Calculated density of states near the Fermi level and mean nearest-neighbour distance (method r2SCAN+D3(BJ)-ATM, code unnamed) are tabulated for 13 crystals that contain carbon. Mean atomic masses are taken from the chemical formula, not calculated.

```
crystal     structure  DOS within 0.2 eV of the Fermi level (states/eV per atom)  mean nearest-neighbour distance (Å)  mean atomic mass (u)
TaW2CN2            Cm                                                      0.301                                 2.18                  98.1
Ta2CN            P3m1                                                      0.522                                 2.03                  97.0
TaC          P6_3/mmc                                                      0.412                                 2.13                  96.5
TaC         rock salt                                                      0.302                                 2.23                  96.5
TaC       zinc blende                                                      0.319                                 2.08                  96.5
NbW2CN2            Cm                                                      0.301                                 2.17                  83.4
HfTaNbC3         I4mm                                                      0.300                                 2.23                  81.4
ZrTaCN           P3m1                                                      0.678                                 2.26                  74.5
HfTiCN           P3m1                                                      0.475                                 2.23                  63.1
Zr4C3O           R-3m                                                      0.320                                 2.29                  52.1
ZrTiC2         P4/mmm                                                      0.131                                 2.26                  40.8
Sc2C         I4_1/amd                                                      0.462                                 2.26                  34.0
Ti4C3O           R-3m                                                      0.382                                 2.11                  30.4
```

In this set, knowing the density of states near the Fermi level gives no useful indication of the mean nearest-neighbour distance. The highest density of states near the Fermi level belongs to ZrTaCN and the lowest density of states near the Fermi level to ZrTiC2. The mean density of states near the Fermi level is 0.455 states/eV per atom for the 5 crystals that contain nitrogen and 0.329 states/eV per atom for all others.